## Films that contain cadmium: band gap, surface energy and work function

The table lists band gap, surface energy and work function for 6 films that contain cadmium. We compute every value with LDA, running SIESTA.

```
crystal,crystal structure,film,band gap (eV),surface energy (J/m²),work function (eV)
MgCdAg2(110),Heusler,9.3 Å,0.000,1.2,4.27
Cd2NF(11-20),R-3m,6.9 Å,0.000,1.3,4.60
CdSnAs2(11-20),R-3m,6.0 Å,0.000,0.9,4.60
ZnCdPt2(110),P4/mmm,4.1 Å,0.000,2.1,4.74
CdCoIrSi(110),P4mm,4.0 Å,0.000,2.2,4.82
CdS(110),rock salt,13.4 Å,0.000,0.9,5.04
```

If we plot work function against surface energy for these crystals, we get no clear pattern.